SCAN calculations in VASP gave the mean nearest-neighbour distance, minimum direct gap and formation energy listed here for 6 crystals of space group Pmn2_1 that contain phosphorus. The mean atomic mass is not a calculated result but follows from the formula.

| crystal | mean nearest-neighbour distance (Å) | minimum direct gap (eV) | formation energy (eV/atom) | mean atomic mass (u) |
|---|---|---|---|---|
| In2AsP | 2.57 | 0.441 | -0.318 | 84 |
| InBAsP | 2.13 | 0.483 | -0.067 | 58 |
| GaInAsP | 2.45 | 0.794 | -0.356 | 73 |
| Ga2AsP | 2.38 | 1.143 | -0.400 | 61 |
| AlInAsP | 2.43 | 1.701 | -0.485 | 62 |
| Al2AsP | 2.39 | 2.018 | -0.663 | 40 |

- In2AsP tops the table in mean nearest-neighbour distance with 2.57 Å, while InBAsP is at the bottom with 2.13 Å.
- On the whole, the mean nearest-neighbour distance is larger where the mean atomic mass is higher.
- Not all crystals follow this. InBAsP has a higher mean atomic mass than Al2AsP (58 u against 40 u) but a smaller mean nearest-neighbour distance (2.13 Å against 2.39 Å).